## Calculated maximum gap near the Fermi level, defect formation energy and outward shift of the neighbours of nitrogen vacancies

The 13 nitrogen vacancies in the table were treated with PBEsol in VASP, and their maximum gap near the Fermi level, defect formation energy and outward shift of the neighbours are given as calculated.

```
crystal,crystal structure,defect,max. gap near the Fermi level (eV),defect formation energy (eV),mean outward shift of neighbours (Å)
AlBN2,P3m1,"N vacancy (next to 1 B), cell of 35 atoms",2.65,4.630,0.2
Al2GaN3,Cm,"N vacancy (site 1 of 6), cell of 35 atoms",2.46,4.419,-0.1
Al2Ga3InN6,R3,"N vacancy (site 1 of 4), cell of 23 atoms",2.01,4.209,0.0
Al5InN6,P2/m,"N vacancy (site 3 of 4), cell of 23 atoms",1.94,4.167,0.0
InAlN2,Cm,"N vacancy (site 1 of 6), cell of 35 atoms",1.80,2.170,0.0
ScAlGa3InN6,R3,"N vacancy (next to 3 Ga and 1 Sc), cell of 23 atoms",1.52,3.296,-0.1
YAl2N3,Cmc2_1,"N vacancy (5-fold site), cell of 35 atoms",1.37,4.811,0.0
ScGaN2,P3m1,"N vacancy (next to 3 Ga and 1 Sc), cell of 35 atoms",1.32,3.249,0.0
Si4GeSnN8,Pm,"N vacancy (site 1 of 8), cell of 27 atoms",1.00,2.425,-0.1
Hf3N4,I-43d,"N vacancy, cell of 27 atoms",0.60,3.452,0.0
Sc4AlN5,C2/m,"N vacancy (next to 2 Al and 4 Sc), cell of 29 atoms",0.53,3.247,0.1
SiGe3Sn2N8,C2/m,"N vacancy (next to 1 Ge, 1 Si and 2 Sn), cell of 27 atoms",0.32,1.939,0.0
Cu3N,ReO3 type,"N vacancy, cell of 31 atoms",0.30,1.298,-0.1
```

No crystal in the table exceeds the N vacancy in AlBN2 in maximum gap near the Fermi level, at 2.65 eV, and none falls below the N vacancy in Cu3N, at 0.30 eV. Crystals with a higher defect formation energy tend to have a larger maximum gap near the Fermi level as well.

The trend does not hold for the N vacancy in Hf3N4 relative to the N vacancy in InAlN2. The defect formation energy is higher for the N vacancy in Hf3N4 (3.452 eV) than for the N vacancy in InAlN2 (2.170 eV), while the maximum gap near the Fermi level is smaller for the N vacancy in Hf3N4 (0.60 eV) than for the N vacancy in InAlN2 (1.80 eV). Of the crystals listed, 8 contain aluminium. Their maximum gap near the Fermi level averages 1.78 eV, that of the others 0.71 eV. The N vacancy in ScAlGa3InN6 and the N vacancy in Sc4AlN5 have nearly the same defect formation energy, 3.296 eV and 3.247 eV, but clearly different values of maximum gap near the Fermi level, 1.52 eV and 0.53 eV. Energies are for neutral defects, with the pure elements as the source and sink of exchanged atoms.